The following table covers 7 point defects in crystals that contain germanium. The defect formation energy, maximum shift of a host atom and outward shift of the neighbours given there were calculated in UPET with PET-MAD-S 1.6+D3(BJ).

| crystal | crystal structure | defect | defect formation energy (eV) | max. shift of a host atom (Å) | mean outward shift of neighbours (Å) |
|---|---|---|---|---|---|
| GeS2 | I-42d | Ge vacancy, cell of 29 atoms | 3.0 | 0.945 | −0.60 |
| SiGe5N8 | Pm | Si-on-Ge antisite (site 4 of 5), cell of 28 atoms | −2.5 | 0.088 | −0.08 |
| Si2GeN4 | P2_1/m | Ge-on-Si antisite (site 2 of 2), cell of 28 atoms | 2.7 | 0.081 | 0.07 |
| CuAgHgGeTe4 | I-4 | Ag vacancy, cell of 31 atoms | 0.3 | 0.265 | −0.24 |
| GeSnSe3S | P3m1 | S-on-Sn antisite, cell of 24 atoms | 2.7 | 0.089 | −0.08 |
| Si3Ge3N8 | P-6 | N vacancy (next to 2 Ge and 1 Si), cell of 27 atoms | 3.5 | 0.133 | −0.05 |
| SiGe2Sn | I-42d | Si-on-Ge antisite, −3% biaxial strain in the (001) plane, cell of 32 atoms | 0.1 | 0.037 | −0.04 |

There is a general tendency for the outward shift of the neighbours to be smaller where the maximum shift of a host atom is larger. An exception can be seen in the N vacancy in Si3Ge3N8, whose maximum shift of a host atom (0.133 Å) is larger than that of the Si-on-Ge antisite in SiGe5N8 (0.088 Å), while its outward shift of the neighbours (−0.05 Å) is larger than that of the Si-on-Ge antisite in SiGe5N8 (−0.08 Å). The largest outward shift of the neighbours belongs to the Ge-on-Si antisite in Si2GeN4 (0.07 Å), and the smallest outward shift of the neighbours to the Ge vacancy in GeS2 (−0.60 Å).

The defects in question are neutral. In computing their energies, atoms are taken to be exchanged with the pure elements.